So far, 11 crystals that contain gallium have been calculated with r2SCAN in the unnamed code, and their Young's modulus, effective electron mass and elastic constant C13 are listed in the table.

| crystal | structure | Young's modulus (GPa) | electron mass (mₑ) | C13 (GPa) |
|---|---|---|---|---|
| LiGa3As2Se2 | P-4m2 | 74.3 | 0.114 | 34.7 |
| Ca2GaAgSe4 | I-42m | 15.8 | 0.228 | 38.7 |
| Ga3CuAs2Se2 | P-4m2 | 97.9 | 0.046 | 53.4 |
| GaCd2CuS4 | I-42m | 65.3 | 0.148 | 61.5 |
| Lu2AlGaO6 | R3 | 227.8 | 0.397 | 85.7 |
| Ti2GaNi2P | R3m | 226.6 | 1.009 | 92.3 |
| AlGaIn4N6 | P3m1 | 174.1 | 0.084 | 100.1 |
| ScAl3Ga2N6 | P3m1 | 241.5 | 1.022 | 106.8 |
| Lu3GaO6 | R-3 | 191.5 | 0.408 | 131.2 |
| AlGaIn2O6 | P-6m2 | 236.2 | 0.262 | 143.2 |
| TaGaO4 | I4_1/amd | 230.4 | 1.710 | 164.4 |

Among these crystals, ScAl3Ga2N6 has the highest Young's modulus (241.5 GPa) and Ca2GaAgSe4 the lowest (15.8 GPa). In general, the Young's modulus is higher where the elastic constant C13 is higher, with some exceptions. The trend does not hold for AlGaIn4N6 and Lu2AlGaO6. Although AlGaIn4N6 has the higher elastic constant C13 (100.1 GPa against 85.7 GPa), its Young's modulus is lower: 174.1 GPa against 227.8 GPa. Another exception concerns TaGaO4 and ScAl3Ga2N6. With 164.4 GPa against 106.8 GPa, TaGaO4 has the higher elastic constant C13 of the two, but its Young's modulus (230.4 GPa) is lower than that of ScAl3Ga2N6 (241.5 GPa). On average, the Young's modulus comes to 62.7 GPa for the 3 crystals that contain selenium, against 199.2 GPa for the rest.